The following table holds maximum atomic spin moment and Fermi velocity of 15 crystals of three elements, as computed with PBEsol in FLEUR MaX-R8.1. We take structures that were relaxed beforehand with r2SCAN, not with the method of these calculations.

```
crystal                max. spin moment of an atom (μB)  mean Fermi velocity (×10⁵ m/s)
TiCuMo (half-Heusler)                               0.9                           1.799
MnAlRu2 (Heusler)                                   2.4                           3.149
NiAuO2 (R-3m)                                       0.8                           2.729
VRh2Sn (I4/mmm)                                     1.2                           2.219
MnCo2Ge (Heusler)                                   3.0                           4.948
LiNiO2 (R-3m)                                       0.8                           1.643
MnAlNi2 (Heusler)                                   3.3                           4.222
NiAgO2 (R-3m)                                       0.6                           2.434
AlCoAg (half-Heusler)                               1.5                           1.782
AlCoNi (half-Heusler)                               1.4                           1.674
MgVN2 (P3m1)                                        0.8                           1.159
MnGaNi2 (Heusler)                                   3.3                           4.123
Co2ReGe (Heusler)                                   1.1                           1.434
FePdTe2 (P-3m1)                                     2.6                           2.851
NaNiO2 (C2/m)                                       0.7                           1.358
```

The Fermi velocity and the maximum atomic spin moment tend to rise together here: a higher Fermi velocity usually comes with a larger maximum atomic spin moment. NiAgO2 and Co2ReGe do not fit the tendency. With the higher Fermi velocity (2.434 ×10⁵ m/s against 1.434 ×10⁵ m/s), NiAgO2 still has the smaller maximum atomic spin moment (0.6 μB against 1.1 μB). For the 4 entries that contain manganese, the mean maximum atomic spin moment comes to 3.0 μB. The other entries give 1.1 μB.